Films with (001) faces compared by density of states near the Fermi level and work function

We calculated the density of states near the Fermi level and work function of 11 films with (001) faces with LDA in CP2K, and the table summarizes the results. All structures used here were first relaxed with PBEsol.

```
crystal,crystal structure,film,DOS within 0.2 eV of the Fermi level (states/eV per atom),work function (eV)
TiSe(001),Pnma,6.2 Å,1.0,4.17
VC(001),rock salt,14.4 Å,0.6,4.78
ZrNi4As2(001),P4_2/mnm,9.3 Å,0.8,4.68
Ni(001),fcc,3.5 Å,1.8,5.16
V3Si4As2(001),C222,12.9 Å,0.6,4.70
Fe2MoB4(001),Immm,6.3 Å,0.6,4.75
ZrN(001),rock salt,15.9 Å,0.3,2.73
CoCu2(001),I4/mmm,11.0 Å,0.9,4.96
LaMg2Ni(001),Cmcm,12.4 Å,0.5,3.35
Mn2ZnS3(001),Immm,21.4 Å,0.5,3.91
LaAl4Co(001),Pmma,13.8 Å,0.4,3.37
```

Looking at the work function column, the largest value is 5.16 eV for Ni(001) and the smallest is 2.73 eV for ZrN(001). The density of states near the Fermi level and the work function tend to go together in this table: a higher density of states near the Fermi level usually comes with a larger work function. The trend does not hold for TiSe(001) and VC(001). The density of states near the Fermi level is 1.0 states/eV per atom for TiSe(001) and 0.6 states/eV per atom for VC(001), while the work function is 4.17 eV and 4.78 eV respectively, so the work function of TiSe(001) is smaller.